The following table gives 6 crystals that contain sodium together with their band gap and effective electron mass, as obtained from WC calculations run in SIESTA 5.4.2. The structures themselves come from an earlier relaxation with PBE, not from the method used for the properties. The column with the mean atomic mass follows from the formula alone, not from the calculations.

```json
[
  {"crystal": "Na2YAuCl6", "structure": "Fm-3m", "band gap (eV)": 2.1, "electron mass (mₑ)": 0.37, "mean atomic mass (u)": 54},
  {"crystal": "Na6AgAuO4", "structure": "Cmmm", "band gap (eV)": 1.7, "electron mass (mₑ)": 0.91, "mean atomic mass (u)": 42},
  {"crystal": "Na12CuAgAu2O8", "structure": "Amm2", "band gap (eV)": 1.4, "electron mass (mₑ)": 0.94, "mean atomic mass (u)": 40},
  {"crystal": "Na6CuAuO4", "structure": "Cmmm", "band gap (eV)": 1.5, "electron mass (mₑ)": 0.96, "mean atomic mass (u)": 39},
  {"crystal": "NaLiAl2O4", "structure": "Pc", "band gap (eV)": 4.0, "electron mass (mₑ)": 0.44, "mean atomic mass (u)": 18},
  {"crystal": "Na2CO3", "structure": "P6_3/mmc", "band gap (eV)": 3.2, "electron mass (mₑ)": 0.62, "mean atomic mass (u)": 18}
]
```

NaLiAl2O4 stands out with the largest band gap in the table (4.0 eV), while the smallest band gap belongs to Na12CuAgAu2O8 (1.4 eV). As a rule, though not without exceptions, the crystals whose effective electron mass is larger have a smaller band gap. Look at Na6CuAuO4 and Na12CuAgAu2O8 to see that the rule is not strict: Na6CuAuO4 has a larger effective electron mass (0.96 mₑ against 0.94 mₑ), but a larger band gap (1.5 eV against 1.4 eV).

It should be kept in mind that these calculations cannot show whether each crystal can be made. Some exist only on paper.